Crystals of four elements: density of states near the Fermi level and net spin moment per atom

Below are PBEsol results for 16 crystals of four elements. The calculations were run in VASP 6.6.1 and give the density of states near the Fermi level and net spin moment per atom of each crystal.

```
crystal	structure	DOS within 0.2 eV of the Fermi level (states/eV per atom)	net moment per atom (μB)
Gd4BiSbS4	P4/mmm	0.56	2.77
Fe3NiPdPt	Amm2	0.59	1.61
EuZn2BiP	P3m1	0.45	1.40
MnFeCo2Ni4	P-4m2	1.02	1.34
Mn2CoCuSb2	P-4m2	0.29	1.33
FeCo2Ni4Pd	P-4m2	1.10	1.10
Zn4Fe4CO	Pmmm	0.79	0.97
Y2MnCrO6	P-6m2	0.25	0.70
AlCoNiPt	Pmmm	1.03	0.42
MnCr4FeB4	P4/m	0.77	0.30
Mn3Ga2Co3N2	Pmmm	0.90	0.21
LaCoAgSi2	I-4m2	0.74	0.20
ZrCoMoSi2	I-4m2	0.97	0.19
MgZn2CuO4	Cm	0.38	0.12
Fe2Cu2AsP	P4mm	0.72	0.04
YCrAsS	P4/nmm	0.26	0.00
```

The data give no sign of a systematic connection between net spin moment per atom and density of states near the Fermi level. Compare MnFeCo2Ni4 and Mn2CoCuSb2. Their net spin moments per atom are 1.34 μB and 1.33 μB, nearly equal. Their densities of states near the Fermi level are 1.02 states/eV per atom and 0.29 states/eV per atom, clearly different.

The density of states near the Fermi level of FeCo2Ni4Pd is the highest in this set, at 1.10 states/eV per atom. At the other end, Y2MnCrO6 has a density of states near the Fermi level of 0.25 states/eV per atom. Splitting the table helps here. The 4 crystals that contain nickel average 0.94 states/eV per atom in density of states near the Fermi level, and the rest average 0.59 states/eV per atom.